Crystals of space group P6_3mc: formation energy and elastic constant C12

For 14 crystals of space group P6_3mc, the formation energy and elastic constant C12 are given in the following table. The values were obtained from calculations with SevenNet-0 in SevenNet 0.13.0.

| crystal | formation energy (eV/atom) | C12 (GPa) |
|---|---|---|
| VMnFe4 | −0.0481 | 109.18 |
| MnFe4W | −0.0446 | 140.51 |
| CaIn2SbP | −0.4821 | 30.84 |
| LiRuN | −0.1300 | 69.20 |
| CaInAsO | −1.4101 | 32.83 |
| NbSiC2 | −0.0643 | 135.86 |
| WSiC2 | 0.1737 | 174.75 |
| CaGaAsO | −1.5681 | 32.44 |
| NbMnFe4 | −0.0978 | 101.19 |
| TaSiC2 | −0.1207 | 137.52 |
| CaHgSO | −1.4052 | 50.83 |
| CaAlAsO | −1.8123 | 34.75 |
| ZrSi2C3 | −0.1287 | 124.94 |
| Sc2SeSO | −2.3180 | 83.80 |

A higher elastic constant C12 mostly goes with a higher formation energy in this table, but not in every case. The trend does not hold everywhere. Compared with CaIn2SbP, Sc2SeSO has a higher elastic constant C12 (83.80 GPa against 30.84 GPa), but its formation energy is lower (−2.3180 eV/atom against −0.4821 eV/atom). A further exception is found for TaSiC2 and VMnFe4. The higher elastic constant C12 is held by TaSiC2 (137.52 GPa against 109.18 GPa), yet its formation energy is lower: −0.1207 eV/atom compared with −0.0481 eV/atom for VMnFe4. A single element is replaced by the next one down its group in the series CaAlAsO −1.8123 eV/atom, CaGaAsO −1.5681 eV/atom, CaInAsO −1.4101 eV/atom. At each step, the formation energy rises. For WSiC2, the formation energy is highest in the table, at 0.1737 eV/atom. For Sc2SeSO, it is lowest, at −2.3180 eV/atom. If only the 5 crystals that contain oxygen are considered, a mean formation energy of −1.7027 eV/atom is obtained, compared with −0.1047 eV/atom for the remaining crystals.